Point defects in crystals that contain oxygen: defect formation energy and maximum gap near the Fermi level

Here you find calculated defect formation energy and maximum gap near the Fermi level for 12 point defects in crystals that contain oxygen. The method is PBEsol, and the program is GPAW 26.7.0.

\begin{tabular}{lrrrr}
\hline
crystal & crystal structure & defect & defect formation energy (eV) & max. gap near the Fermi level (eV) \\
\hline
HfTi2GeO8 & C222 & O vacancy (next to 1 Ge, 1 Hf and 1 Ti), cell of 35 atoms & 4.427 & 1.4 \\
MgSiO3 & C2/m & Mg vacancy, cell of 29 atoms & 7.742 & 4.2 \\
HfSnO4 & Cmmm & Sn vacancy, cell of 23 atoms & 12.369 & 2.6 \\
MgZnO2 & Cm & Zn vacancy, +3\% biaxial strain in the (11-20) plane, cell of 31 atoms & 5.704 & 1.8 \\
Ta2NbSbO10 & Cm & O vacancy (site 1 of 8), cell of 27 atoms & 2.058 & 2.3 \\
Mg3ZnO4 & C2/m & Zn-on-Mg antisite (site 1 of 2), cell of 32 atoms & 2.791 & 2.9 \\
Si3SnO8 & Cmmm & O vacancy (next to 1 O, 2 Si and 1 Sn), cell of 23 atoms & 3.938 & 2.9 \\
SiGeSn2O8 & I-4 & Si-on-Sn antisite (4-fold site), cell of 24 atoms & -0.938 & 1.3 \\
K2TaNbO6 & Fm-3m & K vacancy, cell of 39 atoms & 4.409 & 1.9 \\
YAlO3 & R32 & Y-on-Al antisite, cell of 40 atoms & -1.690 & 4.3 \\
HfO2 & P2\_1/c & O interstitial, cell of 25 atoms & 1.555 & 3.6 \\
GeSnO4 & Pmn2\_1 & Sn-on-Ge antisite, cell of 24 atoms & 0.017 & 1.3 \\
\hline
\end{tabular}

In this table, defect formation energy and maximum gap near the Fermi level show no clear relation. The mean maximum gap near the Fermi level is 1.3 eV for the 3 crystals that contain germanium. It is 2.9 eV for the remaining crystals. Defect energies here refer to the pure elements as the source and sink of atoms. The defects are neutral.